Below are 8 crystals that contain boron with their formation energy and density of states near the Fermi level. All values are calculated: PBEsol, run in GPAW.

| crystal | formation energy (eV/atom) | DOS within 0.2 eV of the Fermi level (states/eV per atom) |
|---|---|---|
| BeAlB (half-Heusler) | −0.04 | 0.04 |
| GaBSb2 (R3m) | 0.29 | 0.06 |
| AlBSbN (P3m1) | −0.22 | 0.11 |
| B4SbN3 (Pmm2) | −0.15 | 0.13 |
| Mg2TiB6 (Cmmm) | −0.42 | 0.22 |
| Co2MoB4 (Immm) | −0.47 | 0.26 |
| TaW2B6 (P6/mmm) | −0.32 | 0.45 |
| CrB (Cmcm) | −0.57 | 0.67 |

Of all entries, GaBSb2 has the highest formation energy (0.29 eV/atom) and CrB the lowest (−0.57 eV/atom). Crystals with a higher formation energy mostly have a lower density of states near the Fermi level. One exception: GaBSb2 has a higher formation energy than BeAlB, 0.29 eV/atom against −0.04 eV/atom, but its density of states near the Fermi level is higher, 0.06 states/eV per atom against 0.04 states/eV per atom. I split the table: 3 crystals contain antimony, with a mean formation energy of −0.03 eV/atom. The rest have a mean of −0.36 eV/atom.